## Minimum direct gaps computed for crystals of three elements

The table lists minimum direct gaps for 7 crystals of three elements, calculated with DD-RSH-CAM in VASP. Structures were relaxed beforehand with HSE06. The mean atomic mass is derived from the composition alone, not from the calculations.

```
crystal	structure	mean atomic mass (u)	minimum direct gap (eV)
SrWO4	I4_1/a	56	7.8
MgCdS2	P-4m2	50	3.9
Li3NbO4	I-43m	22	7.1
LaAuTe2	Pnnm	148	2.3
Li4BrN	R-3m	20	3.7
Ca2HfO4	I4/mmm	46	6.6
AgBF4	Cmcm	32	10.0
```

Sorting by minimum direct gap gives no recognizable pattern in mean atomic mass. AgBF4 has the largest minimum direct gap in the table, 10.0 eV, and LaAuTe2 the smallest, 2.3 eV.